## Computed lattice parameter c and volume per atom for crystals of space group Fddd

The table below lists the lattice parameter c and volume per atom of 6 crystals of space group Fddd, calculated at the r2SCAN+SOC level with the unnamed code. The mean atomic mass is not a calculated result but follows directly from the chemical formula.

```
crystal,c (Å),mean atomic mass (u),volume per atom (Å³)
V,8.928,51,13.4
Al2Ru,8.784,52,13.7
Mo,8.884,96,15.9
Ti,9.346,48,17.2
LaHO,11.530,52,17.5
Nb,9.892,93,18.4
```

- Of all entries, LaHO shows the largest lattice parameter c, 11.530 Å, and Al2Ru the smallest, 8.784 Å.
- The volume per atom and the lattice parameter c tend to increase together, so that crystals whose volume per atom is larger mostly show a larger lattice parameter c.
- Not all pairs follow the trend. For Al2Ru, the volume per atom is larger than for V (13.7 Å³ against 13.4 Å³), while the lattice parameter c of Al2Ru (8.784 Å) is smaller than that of V (8.928 Å).